Films that contain silicon and their calculated surface energy and mean nearest-neighbour distance

We calculated the surface energy and mean nearest-neighbour distance of 9 films that contain silicon using PET-OMAD-S as implemented in UPET 0.3.1, and the results are collected in the following table.

| crystal | crystal structure | film | surface energy (J/m²) | mean nearest-neighbour distance (Å) |
|---|---|---|---|---|
| PdSi(001) | Pnma | 6.1 Å | 1.662 | 2.4057 |
| NbIrSi(001) | Pnma | 7.3 Å | 2.883 | 2.4611 |
| HfPtSi(010) | Pnma | 7.7 Å | 2.329 | 2.5001 |
| MoSiC2(10-10) | P6_3mc | 5.4 Å | 1.754 | 1.8540 |
| TiIrSi2(010) | P2_1/m | 4.0 Å | 1.764 | 2.4704 |
| NiSi(001) | P2_13 | 6.7 Å | 1.022 | 2.3059 |
| Si4Ge3SnC2(010) | Cm | 5.5 Å | 1.216 | 2.0415 |
| TiTaSi2(11-20) | P-6m2 | 5.8 Å | 1.952 | 2.5261 |
| Si3GeC2(100) | I-4m2 | 9.7 Å | 1.299 | 1.9532 |

Of all entries, NbIrSi(001) shows the highest surface energy, 2.883 J/m², and NiSi(001) the lowest, 1.022 J/m². In general, a larger mean nearest-neighbour distance goes along with a higher surface energy in this set. This trend does not hold for every pair, however. Of NiSi(001) and MoSiC2(10-10), NiSi(001) has the larger mean nearest-neighbour distance (2.3059 Å against 1.8540 Å), yet its surface energy (1.022 J/m²) is lower than that of MoSiC2(10-10) (1.754 J/m²). Another case of this kind is TiTaSi2(11-20), whose mean nearest-neighbour distance of 2.5261 Å exceeds the 2.4611 Å of NbIrSi(001), yet whose surface energy of 1.952 J/m² is lower than the corresponding 2.883 J/m². While the mean nearest-neighbour distance hardly differs between NbIrSi(001) (2.4611 Å) and TiIrSi2(010) (2.4704 Å), the surface energy does, being 2.883 J/m² for the former and 1.764 J/m² for the latter. A mean surface energy of 1.423 J/m² is found for the 3 crystals that contain carbon, against 1.935 J/m² for the remaining crystals.